For 6 sheets that contain lead I calculated the mean nearest-neighbour distance, effective hole mass, minimum direct gap and effective electron mass with r2SCAN+rVV10, running the calculations in VASP 6.6.1. The results are in the table that follows.

```
crystal,form,mean nearest-neighbour distance (Å),hole mass (mₑ),minimum direct gap (eV),electron mass (mₑ)
PbBi2Te4,single layer,3.13,0.3,1.52,0.111
SnPbTe2,2 layers,2.95,0.1,0.80,0.118
PbI2,single layer,3.23,1.1,3.29,0.277
PbBr2,2 layers,3.03,1.3,3.21,0.325
ZnPbO2,3 layers,2.09,0.5,1.66,0.373
PbO,4 layers,2.25,2.6,2.05,0.586
```

I find the largest mean nearest-neighbour distance for PbI2, 3.23 Å, and the smallest for ZnPbO2, 2.09 Å. Crystals with a larger mean nearest-neighbour distance mostly have a smaller effective electron mass. Compare PbI2 with PbBi2Te4. Although PbI2 has the larger mean nearest-neighbour distance, 3.23 Å against 3.13 Å, its effective electron mass of 0.277 mₑ is larger than that of PbBi2Te4, 0.111 mₑ.